The values of volume per atom and density below were calculated, not measured. They cover 11 crystals of space group P-6m2 and were obtained with PBEsol in GPAW 26.7.0.

```
crystal,volume per atom (Å³),density (g/cm³)
SiSn3,30.568,5.22
CsRbZn2Br6,30.141,4.56
Ca2SeS,29.287,2.71
LaZnAl,22.969,5.57
AlAg2Sn,20.337,7.38
Ca2Cu2AsP,18.733,4.63
Ni3Au3Sn2,15.764,13.23
TaNb4P5,15.559,7.55
GaInBi2O6,14.391,8.06
ZrGeN2,12.323,6.46
NbCo6W,11.362,11.52
```

Crystals with a higher density mostly have a smaller volume per atom. One exception involves Ni3Au3Sn2 and ZrGeN2. Of the two, Ni3Au3Sn2 has the higher density, 13.23 g/cm³ to 6.46 g/cm³. Its volume per atom, at 15.764 Å³, is larger than the 12.323 Å³ of ZrGeN2. Density equals mean atomic mass divided by volume per atom. For Ni3Au3Sn2 the mean atomic mass is 126 u. For ZrGeN2 it is 48 u. This difference makes Ni3Au3Sn2 denser than ZrGeN2, even with its larger volume per atom. With a density of 4.56 g/cm³, CsRbZn2Br6 nearly matches Ca2Cu2AsP at 4.63 g/cm³. The volume per atom is 30.141 Å³ for CsRbZn2Br6 but 18.733 Å³ for Ca2Cu2AsP.